Here we look at 11 crystals of space group I-4m2. Their elastic constant C33 and Young's modulus, as listed below, are results of calculations with SevenNet-0, performed in SevenNet 0.13.0.

```
crystal      C33 (GPa)  Young's modulus (GPa)
HfSiGeSnO8         435                    219
LaNbSi2O8          363                    146
HfNiIrSi2          299                    103
ZrVIrSi2           241                     83
AlGa2P3            102                     76
SrMnNiAs2           57                     59
Mg3Se2S             66                     48
TaSi4Ge5           133                     46
In5Sb2P3            64                     39
Cd3Se2S             57                     38
GaIn4Bi3As2         55                     30
```

Broadly speaking, the Young's modulus increases with the elastic constant C33 in this set, so that a higher elastic constant C33 generally means a higher Young's modulus. The trend does not hold for TaSi4Ge5 and SrMnNiAs2. Although the elastic constant C33 of TaSi4Ge5 is higher (133 GPa compared with 57 GPa), its Young's modulus of 46 GPa is lower than the 59 GPa of SrMnNiAs2. The 5 crystals that contain silicon have a mean Young's modulus of 119 GPa, while the others have a mean of 48 GPa. The Young's modulus ranges from 30 GPa for GaIn4Bi3As2 to 219 GPa for HfSiGeSnO8. Calculations of this kind do not tell us whether all of these crystals can actually be made. Some of them exist only on paper.